# Calculated ionisation energy, electron affinity and band gap of sheets that contain iodine

The ionisation energy, electron affinity and band gap of 9 sheets that contain iodine were calculated with PBE+D3(BJ), using CP2K 2026.2, and are collected in the table.

```
crystal            form  ionisation energy (eV)  electron affinity (eV)  band gap (eV)
CuI            3 layers                    4.67                   3.005            1.7
Ga2Te2ICl      4 layers                    5.61                   4.143            1.5
SnPbI4         2 layers                    5.90                   3.718            2.2
BiI3       single layer                    6.35                   3.797            2.6
SrPbI2Br2      2 layers                    6.54                   3.724            2.8
LaIO       single layer                    6.70                   2.810            3.9
SI2O6      single layer                    7.43                   5.379            2.1
IO3            2 layers                    8.41                   6.825            1.6
LiIO4          2 layers                    8.44                   7.009            1.4
```

There is a general tendency for the band gap to decrease as the electron affinity increases. The tendency does not hold for BiI3 and CuI. Although BiI3 has the larger electron affinity of the two (3.797 eV, 3.005 eV), its band gap of 2.6 eV is larger than the 1.7 eV of CuI.